Collected below are the surface energy and electron affinity of 8 films that contain hafnium, obtained from PBE calculations carried out with the unnamed code.

\begin{tabular}{lrrrr}
\hline
crystal & crystal structure & film & surface energy (J/m²) & electron affinity (eV) \\
\hline
HfGeO4(100) & Cmmm & 9.9 Å & 0.89 & 7.0 \\
HfVO4(110) & I4\_1md & 7.1 Å & 0.72 & 4.7 \\
HfSnO4(101) & I4\_1/amd & 9.7 Å & 0.90 & 4.4 \\
Zr3HfO8(010) & Immm & 10.4 Å & 1.01 & 4.3 \\
ZrHfO4(100) & P2\_1 & 10.2 Å & 1.49 & 3.7 \\
HfSiO4(110) & I4\_1/amd & 7.0 Å & 1.19 & 3.6 \\
HfO2(001) & P2\_1/c & 7.9 Å & 1.23 & 2.9 \\
HfWO4(100) & Pmn2\_1 & 4.5 Å & 1.59 & 2.7 \\
\hline
\end{tabular}

At the upper end of the surface energy values stands HfWO4(100) with 1.59 J/m². The lower end is held by HfVO4(110), with 0.72 J/m². The table shows a general tendency for the surface energy to decrease with increasing electron affinity, even if individual crystals depart from it. A comparison of HfGeO4(100) with HfVO4(110) runs the other way. With 7.0 eV against 4.7 eV, the electron affinity of HfGeO4(100) is larger, while its surface energy, 0.89 J/m² against 0.72 J/m², is higher.